For 7 crystals of space group P4/mmm we calculated the density of states near the Fermi level, shear modulus and elastic constant C12 with LDA, using the unnamed code, and collected the results in the table below. The mean atomic mass is included for reference. It follows from the formula and involves no calculation of the crystal.

| crystal | DOS within 0.2 eV of the Fermi level (states/eV per atom) | shear modulus (GPa) | mean atomic mass (u) | C12 (GPa) |
|---|---|---|---|---|
| ReMoO6 | 0.2 | 129.86 | 47.3 | 287 |
| NiCu2Hg | 0.3 | 63.81 | 96.6 | 161 |
| ZnCo6GeC2 | 0.6 | 107.77 | 51.6 | 154 |
| Sr2TiBiO6 | 0.1 | 78.48 | 52.8 | 136 |
| Mn4Co3Pt | 1.0 | 85.23 | 74.0 | 128 |
| Sc2AlCo | 0.7 | 42.80 | 44.0 | 93 |
| MnZnS2 | 0.4 | 52.32 | 46.1 | 54 |

Across the table, a higher elastic constant C12 tends to go with a higher shear modulus. NiCu2Hg and Mn4Co3Pt are an example where the tendency fails: the elastic constant C12 of NiCu2Hg is higher (161 GPa against 128 GPa), and still its shear modulus, 63.81 GPa, is lower than the 85.23 GPa found for Mn4Co3Pt. ReMoO6 has the highest shear modulus in the table, at 129.86 GPa. The lowest shear modulus belongs to Sc2AlCo, at 42.80 GPa.